The values below are calculated, not measured. They give the formation energy, density and mean nearest-neighbour distance of 16 crystals of four elements, from MACE-MPA-0 runs in MACE 0.3.16. The calculations do not give the mean atomic mass. We obtain it from the formula.

```
crystal	structure	mean atomic mass (u)	formation energy (eV/atom)	density (g/cm³)	mean nearest-neighbour distance (Å)
LaTaSi2O8	I-4m2	42.00	-3.0180	5.76	1.7571
NaCu3SO	R3m	43.61	-0.5462	3.85	1.9487
Mn6GeSnC2	P4/mmm	54.50	-0.1283	7.58	2.1083
Ba2AlOsO6	Fm-3m	58.79	-2.3775	7.64	2.1542
Ba2SrTi3O9	P4/mmm	43.32	-3.2445	5.61	2.1552
Sc3Ga2InN6	C2/m	39.43	-0.8824	5.80	2.1707
Sr2NbRuO6	P4/mmm	46.52	-2.4840	5.86	2.1749
Sr2CaTa3O9	P4/mmm	60.14	-2.9834	7.53	2.1864
Al2GaBP4	Cm	32.30	-0.2139	2.94	2.2125
KHf2BiO6	Fm-3m	70.11	-2.7122	8.30	2.2326
VCo2NiSi2	Pmn2_1	47.28	-0.5019	6.83	2.2992
Fe7Co5NiPt	Amm2	67.10	-0.0298	9.20	2.4629
ZnAl2FeNi2	Pm	48.76	-0.4041	6.72	2.4795
La2ZnGaNi8	P-6m2	73.54	-0.3766	8.14	2.5324
Zn4Cd3HgSe8	R3m	89.44	-0.6019	5.52	2.5424
Al3CuPtIr	P4mm	88.63	-0.7019	10.71	2.5977
```

The mean nearest-neighbour distance is largest for Al3CuPtIr (2.5977 Å) and smallest for LaTaSi2O8 (1.7571 Å). The mean atomic mass and the mean nearest-neighbour distance tend to rise together. A higher mean atomic mass usually comes with a larger mean nearest-neighbour distance. Among the departures from this tendency is Mn6GeSnC2. Its mean atomic mass of 54.50 u exceeds the 32.30 u of Al2GaBP4, whereas its mean nearest-neighbour distance (2.1083 Å) is smaller than the 2.2125 Å found for Al2GaBP4.